For 10 crystals that contain oxygen, the band gap, effective electron mass and volume per atom were calculated with r2SCAN using VASP, and the results are collected in the table below. No calculation was needed for the mean atomic mass, which is obtained from the formula.

```
crystal,structure,mean atomic mass (u),band gap (eV),electron mass (mₑ),volume per atom (Å³)
B2O3,P3_121,13.92,7.37,1.604,9.11
HfSiSn2O8,Pmmm,47.67,2.38,0.315,11.21
ScInSiGeO7,P1,33.86,3.99,0.450,12.29
Ba2MgB2O6,R-3m,37.87,5.60,0.853,12.42
ZrTi2Pb3O9,Cmmm,63.50,2.47,0.754,13.01
CsKNb2O6,P4/mmm,45.38,1.79,0.417,13.39
Ag4SeSO8,F222,47.89,1.11,0.417,14.21
La2Zr2O7,Fd-3m,52.02,4.53,1.075,14.36
LaScAg2O4,P2/c,57.95,2.76,0.677,16.45
BaO,NiAs type,76.66,2.90,0.559,20.52
```

The effective electron mass ranges from 0.315 mₑ for HfSiSn2O8 to 1.604 mₑ for B2O3. The effective electron mass and the band gap broadly move together. A crystal with a larger effective electron mass will usually have a larger band gap, though not always. The trend does not hold everywhere. Compare ZrTi2Pb3O9 and ScInSiGeO7, with an effective electron mass of 0.754 mₑ and 0.450 mₑ respectively. Although ZrTi2Pb3O9 has the larger effective electron mass, its band gap of 2.47 eV is smaller than the 3.99 eV found for ScInSiGeO7.